### The mean nearest-neighbour distance and formation energy of crystals of space group F-43m

This table gives 19 crystals of space group F-43m and their mean nearest-neighbour distance and formation energy. All values come from MACE-MPA-0 calculations run in MACE. Whether all of these crystals can be made is not shown by such calculations. Some of them exist only on paper.

```json
[
  {"crystal": "NaClO4", "mean nearest-neighbour distance (Å)": 1.728, "formation energy (eV/atom)": -0.642},
  {"crystal": "ZrTiO4", "mean nearest-neighbour distance (Å)": 1.848, "formation energy (eV/atom)": -3.194},
  {"crystal": "Mg4SiPbO8", "mean nearest-neighbour distance (Å)": 1.913, "formation energy (eV/atom)": -2.444},
  {"crystal": "ZnGa4CdO8", "mean nearest-neighbour distance (Å)": 2.027, "formation energy (eV/atom)": -1.855},
  {"crystal": "BaCaLuAsO6", "mean nearest-neighbour distance (Å)": 2.096, "formation energy (eV/atom)": -2.730},
  {"crystal": "CaEuHfTiO6", "mean nearest-neighbour distance (Å)": 2.146, "formation energy (eV/atom)": -3.345},
  {"crystal": "SrYTaZnO6", "mean nearest-neighbour distance (Å)": 2.150, "formation energy (eV/atom)": -2.744},
  {"crystal": "K2MgGeO4", "mean nearest-neighbour distance (Å)": 2.213, "formation energy (eV/atom)": -2.027},
  {"crystal": "BaNaCeSbO6", "mean nearest-neighbour distance (Å)": 2.231, "formation energy (eV/atom)": -2.566},
  {"crystal": "BaSrSnPbO6", "mean nearest-neighbour distance (Å)": 2.263, "formation energy (eV/atom)": -2.058},
  {"crystal": "Mn2FeCo", "mean nearest-neighbour distance (Å)": 2.435, "formation energy (eV/atom)": 0.030},
  {"crystal": "Ta4GaTe4Se4", "mean nearest-neighbour distance (Å)": 2.581, "formation energy (eV/atom)": -0.613},
  {"crystal": "Li2GaRh", "mean nearest-neighbour distance (Å)": 2.601, "formation energy (eV/atom)": -0.491},
  {"crystal": "HfPd5", "mean nearest-neighbour distance (Å)": 2.754, "formation energy (eV/atom)": -0.381},
  {"crystal": "Ni2AuBi", "mean nearest-neighbour distance (Å)": 2.815, "formation energy (eV/atom)": 0.306},
  {"crystal": "GaCdAgPt", "mean nearest-neighbour distance (Å)": 2.825, "formation energy (eV/atom)": -0.123},
  {"crystal": "InAgAuPd", "mean nearest-neighbour distance (Å)": 2.863, "formation energy (eV/atom)": -0.232},
  {"crystal": "GaInAgPt", "mean nearest-neighbour distance (Å)": 2.876, "formation energy (eV/atom)": -0.052},
  {"crystal": "InAu4As", "mean nearest-neighbour distance (Å)": 2.951, "formation energy (eV/atom)": 0.110}
]
```

The formation energy of Ni2AuBi is 0.306 eV/atom. This is the highest value in the table. The formation energy of CaEuHfTiO6 is the lowest, at -3.345 eV/atom. The table shows a tendency. The higher the formation energy, the larger the mean nearest-neighbour distance, in most cases.

The tendency does not hold for NaClO4 and SrYTaZnO6. The formation energy of NaClO4 is higher: -0.642 eV/atom against -2.744 eV/atom. But its mean nearest-neighbour distance is smaller: 1.728 Å against 2.150 Å. The 10 crystals that contain oxygen have a mean formation energy of -2.361 eV/atom. The others have a mean of -0.161 eV/atom.